## Worked example on films with (0001) faces: surface energy and density of states near the Fermi level

The table below listed the surface energy and density of states near the Fermi level of 12 films with (0001) faces, all calculated with PBEsol in VASP 6.6.1.

```
crystal         crystal structure    film  surface energy (J/m²)  DOS within 0.2 eV of the Fermi level (states/eV per atom)
Ti3Ag(0001)              P6_3/mmc   7.2 Å                   1.90                                                      1.851
Mn3Sn(0001)              P6_3/mmc   4.2 Å                   1.83                                                      1.385
Co(0001)                 P6_3/mmc   6.0 Å                   2.53                                                      1.176
TaNb2Ru9(0001)              P-3m1  13.3 Å                   2.57                                                      1.028
AlMoSi(0001)               P3_212   6.6 Å                   2.32                                                      0.811
BaPb3(0001)                  R-3m  14.2 Å                   0.44                                                      0.459
Rh3Si2(0001)                P-3m1  20.2 Å                   1.93                                                      0.404
Ga3Pt2(0001)                P-3m1   5.2 Å                   1.13                                                      0.403
Cu3Sn(0001)              P6_3/mmc   6.4 Å                   1.15                                                      0.388
Ag(0001)                     R-3m  21.3 Å                   0.99                                                      0.294
AgAu2(0001)             CdI2 type  21.1 Å                   0.87                                                      0.285
Sb(0001)                     R-3m   7.3 Å                   0.28                                                      0.106
```

Crystals with a higher density of states near the Fermi level mostly had a higher surface energy as well, though the tendency was not strict. Comparing Ti3Ag(0001) with TaNb2Ru9(0001) gave a counterexample. The density of states near the Fermi level of Ti3Ag(0001), 1.851 states/eV per atom, was higher than that of TaNb2Ru9(0001), 1.028 states/eV per atom, whereas its surface energy, 1.90 J/m², was lower than the 2.57 J/m² found for TaNb2Ru9(0001). At one end of the range stood TaNb2Ru9(0001), with a surface energy of 2.57 J/m², the highest surface energy in the table. At the other end stood Sb(0001), with 0.28 J/m².